Crystals of two elements: effective electron masses

We ran PBE calculations in GPAW for 8 crystals of two elements. The table shows the resulting effective electron masses. We did not relax the structures with the same method. The relaxation was done before, with PBEsol. The mean atomic mass is not a calculated result. It follows from the formula.

```
crystal,structure,mean atomic mass (u),electron mass (mₑ)
MgSe,wurtzite,51.64,0.20
Si5Sn,I-4m2,43.19,0.29
ZnO,zinc blende,40.69,0.13
Si3N4,P6_3/m,20.04,0.50
Ge3N4,I-43d,39.13,0.22
InP,zinc blende,72.90,0.06
SiO2,Ima2,20.03,1.23
GeF2,P2_12_12_1,36.88,0.96
```

Crystals with a higher mean atomic mass tend to have a smaller effective electron mass. Take MgSe and ZnO. The mean atomic mass of MgSe is higher (51.64 u vs. 40.69 u), but its effective electron mass is larger (0.20 mₑ vs. 0.13 mₑ). This goes against the trend. Split the table into two groups. The 3 crystals that contain silicon have a mean effective electron mass of 0.67 mₑ. The rest have a mean of 0.31 mₑ. InP has the smallest effective electron mass of all entries. SiO2 has the largest effective electron mass.